## Crystals with the wurtzite structure: Young's modulus and lattice parameter c

Using Quantum ESPRESSO with PBEsol, Young's modulus and lattice parameter c were computed for 16 crystals with the wurtzite structure, and these values make up the table below.

| crystal | Young's modulus (GPa) | c (Å) |
|---|---|---|
| InN | 143 | 5.703 |
| GaSb | 76 | 7.103 |
| InSb | 52 | 7.565 |
| ZnTe | 61 | 7.044 |
| GaAs | 106 | 6.577 |
| SiSn | 95 | 6.960 |
| AgI | 18 | 7.452 |
| BeO | 375 | 4.376 |
| HgS | 43 | 6.787 |
| BeTe | 100 | 6.519 |
| CuI | 45 | 6.890 |
| AlSb | 73 | 7.143 |
| GaP | 130 | 6.315 |
| WN | 213 | 6.409 |
| InP | 82 | 6.805 |
| SnC | 222 | 5.814 |

As a rule, though not without exceptions, a higher Young's modulus goes with a smaller lattice parameter c in this table. GaSb runs against this trend. Its Young's modulus is higher than that of HgS (76 GPa against 43 GPa), yet its lattice parameter c is larger (7.103 Å against 6.787 Å).

We find a further exception in AlSb and CuI. Although AlSb has the higher Young's modulus of the two, 73 GPa compared with 45 GPa, its lattice parameter c (7.143 Å) is larger than that of CuI (6.890 Å). Going down a group for a single element gives the series GaP 130 GPa, GaAs 106 GPa, GaSb 76 GPa, along which the Young's modulus decreases at every step.